## Computed linear thermal expansion coefficient at 300 K and density of crystals of space group Pm-3m

The values of linear thermal expansion coefficient at 300 K and density shown here for 9 crystals of space group Pm-3m come from PET-OMAD-S calculations carried out in UPET.

| crystal | linear thermal expansion at 300 K (×10⁻⁶/K) | density (g/cm³) |
|---|---|---|
| La4AsP3 | 13.2 | 5.456 |
| Zr4CN3 | 6.4 | 7.240 |
| HfTa3C4 | 5.6 | 14.257 |
| MgNi3B | 10.6 | 6.292 |
| Zr3NbC4 | 6.9 | 7.042 |
| KNa3F4 | 39.1 | 2.629 |
| Mg8Si3Sn | 15.8 | 2.485 |
| CoNi3Si8 | 9.9 | 4.958 |
| Sn3PbTe4 | 21.7 | 7.042 |

The density is highest for HfTa3C4 and lowest for Mg8Si3Sn, at 14.257 g/cm³ and 2.485 g/cm³ respectively. A higher density tends to go with a smaller linear thermal expansion coefficient at 300 K, although not in every case. Comparing Sn3PbTe4 and CoNi3Si8 shows an exception. The density is higher for Sn3PbTe4 (7.042 g/cm³) than for CoNi3Si8 (4.958 g/cm³). The linear thermal expansion coefficient at 300 K, however, is larger for Sn3PbTe4 (21.7 ×10⁻⁶/K) than for CoNi3Si8 (9.9 ×10⁻⁶/K). Taking only the 3 crystals that contain carbon, the mean density is 9.513 g/cm³. For the others it is 4.810 g/cm³.